**Table of distance to the site's neighbours and change in volume per atom for point defects in crystals that contain indium**

Calculations with PBEsol in VASP gave the distance to the site's neighbours and change in volume per atom shown below for 14 point defects in crystals that contain indium.

```
crystal,crystal structure,defect,mean distance to neighbours (Å),change in volume (%)
Ga6InSb5As2,R3m,16.7% Cd,2.77,1.5
In3SbAs2,Cm,"Cd-doped, cell of 24 atoms",2.66,-0.5
In3SbP2,P3m1,"Te-doped, cell of 24 atoms",2.87,1.0
YSc2InN4,P4/mmm,"C-doped, cell of 32 atoms",2.32,0.6
AlGaIn2N4,P3m1,"Ge-doped, cell of 48 atoms",1.89,-0.9
Al2GaInSbAs3,Pm,"Te-doped, cell of 32 atoms",2.74,0.5
AgInTe2,I-42d,"Bi-doped, cell of 32 atoms",2.84,0.3
YScIn2N4,R3m,25% O,2.54,7.2
AlIn3Cu4O8,P2/m,12.5% Zn,1.88,1.2
In5AsP4,R3m,"S-doped, cell of 40 atoms",2.64,0.9
InAlSb2,R3m,"14.3% Sn, +0.75% biaxial strain in the (0001) plane",2.90,0.9
In6As3P2N,P3m1,11.1% Ge,2.58,-0.1
Al2In3Sb3As2,R3m,"Zn-doped, cell of 30 atoms",2.59,-1.0
InMo3Te3,P6_3/m,"Pb-doped, cell of 28 atoms",3.45,-1.1
```

The extremes of change in volume per atom are 7.2 % for YScIn2N4 with 25% O and −1.1 % for Pb-doped InMo3Te3. The change in volume per atom does not follow the distance to the site's neighbours in any clear way here. The distance to the site's neighbours of YScIn2N4 with 25% O, 2.54 Å, is close to that of In6As3P2N with 11.1% Ge, 2.58 Å. Their changes in volume per atom differ clearly: 7.2 % against −0.1 %.